### Calculated defect formation energy and density of states near the Fermi level of point defects in crystals that contain hafnium

The table lists the defect formation energy and density of states near the Fermi level of 11 point defects in crystals that contain hafnium. All values were calculated with PBEsol in Quantum ESPRESSO 7.5.

| crystal | crystal structure | defect | defect formation energy (eV) | DOS within 0.4 eV of the Fermi level (states/eV per atom) |
|---|---|---|---|---|
| ZrHfAl2Ni2 | P-62m | Zr vacancy, cell of 35 atoms | 3.7 | 0.58 |
| Hf2S | P6_3/mmc | Hf vacancy, cell of 23 atoms | 3.1 | 0.52 |
| HfTiNb2N4 | Pmm2 | N vacancy (next to 2 Hf, 2 Nb and 2 Ti), cell of 31 atoms | 3.1 | 0.41 |
| ZrHf2TiN4 | R3m | Ti-on-Hf antisite (site 2 of 2), cell of 32 atoms | 0.1 | 0.35 |
| HfTi2CN2 | Cm | C vacancy, −1.5% biaxial strain in the (11-20) plane, cell of 23 atoms | 1.3 | 0.35 |
| HfTa2Ge6 | C222 | Ge vacancy (next to 5 Ge, 3 Hf and 2 Ta), cell of 35 atoms | 2.0 | 0.34 |
| HfTi3CN3 | R3m | Ti vacancy (site 1 of 3), +4.5% biaxial strain in the (0001) plane, cell of 31 atoms | 3.6 | 0.30 |
| HfTa2C3 | P-3m1 | Ta-on-Hf antisite, cell of 24 atoms | 0.8 | 0.30 |
| Hf2Ti2CN3 | R3m | Hf vacancy (next to 6 N), cell of 31 atoms | 3.5 | 0.29 |
| HfNb3N4 | Imm2 | Nb-on-Hf antisite, cell of 32 atoms | 1.0 | 0.29 |
| ZrHf2W3N6 | P-6 | Hf vacancy (site 2 of 2), cell of 35 atoms | 4.7 | 0.25 |

The defect formation energy ranges from 0.1 eV for the Ti-on-Hf antisite in ZrHf2TiN4 to 4.7 eV for the Hf vacancy in ZrHf2W3N6. The density of states near the Fermi level and the defect formation energy are not clearly related here. The defects considered are neutral. Energies use the pure elements as the source and sink of atoms.